Layer spacing and minimum direct gap computed for sheets that contain selenium

Below are layer spacing and minimum direct gap of 6 sheets that contain selenium. All values were calculated in GPAW 26.7.0 with PBEsol+D3(BJ).

```
crystal                             form  layer spacing (Å)  minimum direct gap (eV)
Ga2SeS                          4 layers              7.620                     1.55
Ga2TeSe          turned 180°, Se over Ga              7.950                     1.00
Al2SeS                          3 layers              7.860                     2.33
GaSe       turned 180°, Se over a hollow              7.699                     1.64
BiSbTeSe2           parallel, Se over Te              9.393                     0.55
In2SeS            turned 180°, S over Se              8.742                     1.52
```

The largest minimum direct gap belongs to Al2SeS, at 2.33 eV. The smallest minimum direct gap belongs to BiSbTeSe2, at 0.55 eV. In most cases a crystal with a larger minimum direct gap has a smaller layer spacing. Al2SeS is an exception: its minimum direct gap is larger than that of Ga2SeS (2.33 eV against 1.55 eV), yet its layer spacing is larger (7.860 Å against 7.620 Å). The mean minimum direct gap is 1.80 eV among the 3 crystals that contain sulfur and 1.06 eV among the others.